# A table of density and volume per atom for crystals of four elements

The table lists the density and volume per atom of 17 crystals of four elements, which I calculated with r2SCAN+D3(BJ) in VASP. I list the mean atomic mass for reference. It comes from the formula, not from the calculations.

```
crystal,density (g/cm³),volume per atom (Å³),mean atomic mass (u)
Ga2InTeSe2 (Cm),5.305,28.161,90.0
TaMo3TeS7 (Cm),5.925,19.171,68.4
InB3PN3 (P3m1),3.451,13.248,27.5
W2MoSnS8 (P3m1),6.120,18.968,69.9
Nb2WMoS8 (P3m1),5.363,18.631,60.2
MgCd5Se3S3 (P3m1),4.845,26.261,76.6
HfPtSe2S2 (P3m1),7.393,22.299,99.3
RbZn2AsSe (I-4m2),4.398,27.952,74.0
Hf2SnTeS5 (P3m1),5.935,23.737,84.8
Zr2Sn2Se3S5 (Pm),4.645,24.339,68.1
In3SbAsP (Imm2),5.420,29.212,95.4
W3SnTe4S4 (P3m1),7.968,22.730,109.1
HfTi4Se7S3 (P3m1),5.211,21.648,67.9
BiSbTeSe2 (R3m),6.873,29.780,123.3
Hf2TaNbTe8 (C2/m),8.039,28.430,137.6
NbSn2SeS5 (P3m1),4.731,22.215,63.3
InBAsN (Amm2),4.611,19.319,53.6
```

The volume per atom ranges from 13.248 Å³ for InB3PN3 to 29.780 Å³ for BiSbTeSe2. Broadly, the mean atomic mass rises with the volume per atom across the table, though not in every case. Compared with HfPtSe2S2, RbZn2AsSe has a larger volume per atom (27.952 Å³ against 22.299 Å³) and still a mean atomic mass that is lower (74.0 u against 99.3 u). The 3 crystals that contain molybdenum have a mean volume per atom of 18.923 Å³, the others one of 24.238 Å³. For RbZn2AsSe the volume per atom is 27.952 Å³ and the mean atomic mass 74.0 u. For Hf2TaNbTe8 the volume per atom is similar at 28.430 Å³, but the mean atomic mass is clearly different at 137.6 u. Some of these crystals exist only on paper, and calculations like these do not tell whether all of them can be made.